Calculated band gap, electron affinity and ionisation energy for films that contain tellurium

In this experiment 12 films that contain tellurium were calculated with HSE03 in VASP, and their band gap, electron affinity and ionisation energy are set out below. Structural relaxation preceded these calculations and was done with PBEsol.

```
crystal          crystal structure    film  band gap (eV)  electron affinity (eV)  ionisation energy (eV)
PbTe(001)                rock salt   9.6 Å            1.1                    3.60                     4.7
Ag6TeO6(11-20)                 R-3   5.1 Å            0.8                    4.58                     5.4
Hg3Te2Se(100)                I-4m2   9.1 Å            1.0                    4.32                     5.3
CdTe(10-10)               wurtzite  11.9 Å            1.9                    3.72                     5.6
HgTe(10-10)               wurtzite  16.0 Å            0.6                    4.50                     5.1
Ge2SnTe3(010)                   Cm   6.4 Å            0.7                    4.06                     4.8
Zn5TeSe2S2(100)               Imm2   4.0 Å            2.6                    2.96                     5.6
Pb2TeS(110)                 P4/mmm   9.4 Å            0.5                    3.89                     4.4
Te2Se(100)                      C2  10.8 Å            0.9                    4.05                     5.0
MgZnHgTe3(100)                Imm2  11.2 Å            1.8                    3.77                     5.6
ScAlTeC(11-20)                 R3m  15.2 Å            0.9                    3.85                     4.8
GeSnTeSe(11-20)                R3m   4.2 Å            1.1                    3.75                     4.9
```

Sorting the table by band gap shows the electron affinity decreasing for the most part. The tendency fails for Ag6TeO6(11-20) relative to Pb2TeS(110): the band gap is larger for Ag6TeO6(11-20) (0.8 eV, as against 0.5 eV), whereas the electron affinity is larger (4.58 eV, as against 3.89 eV). Of the crystals in the table, Zn5TeSe2S2(100) has the largest band gap, at 2.6 eV, and Pb2TeS(110) the smallest, at 0.5 eV.